For 19 crystals of space group P-43m that contain germanium, we calculated the transverse speed of sound and Poisson's ratio with PET-OMat-S, using UPET 0.3.1. The results are collected in the following table.

```
crystal      transverse speed of sound (km/s)  Poisson's ratio
Sr4GeBr4                                  1.1            0.417
Co4Mo4SiGe3                               2.8            0.343
TiSi3Ge4                                  2.5            0.330
TaSi3Ge4                                  2.3            0.326
Sc4Au4Ge3Sn                               2.1            0.325
Zr3HfPt4Ge4                               2.3            0.324
Nb4Co4SiGe3                               3.5            0.282
Mn8Co4Si3Ge                               3.8            0.271
Si4Ge3C                                   3.6            0.266
Li4Ga4SiGe3                               2.9            0.233
Si4GeSn3                                  3.0            0.226
Ge3As4                                    2.4            0.224
Si4Ge3Sn                                  3.4            0.219
Si7Ge                                     4.7            0.216
Li4Ga4Si3Ge                               3.5            0.216
Ge5C3                                     4.0            0.213
Si4GeC3                                   5.6            0.206
SiGe7                                     3.1            0.193
Ge3C5                                     5.8            0.148
```

The highest Poisson's ratio in the table belongs to Sr4GeBr4, with 0.417, and the lowest to Ge3C5, with 0.148. The Poisson's ratio and the transverse speed of sound tend to move in opposite directions: where the Poisson's ratio is higher, the transverse speed of sound is usually lower. An exception: Nb4Co4SiGe3 has a Poisson's ratio of 0.282 and Ge3As4 one of 0.224, so the Poisson's ratio of Nb4Co4SiGe3 is higher. Even so, the transverse speed of sound of Nb4Co4SiGe3 (3.5 km/s) is higher than that of Ge3As4 (2.4 km/s).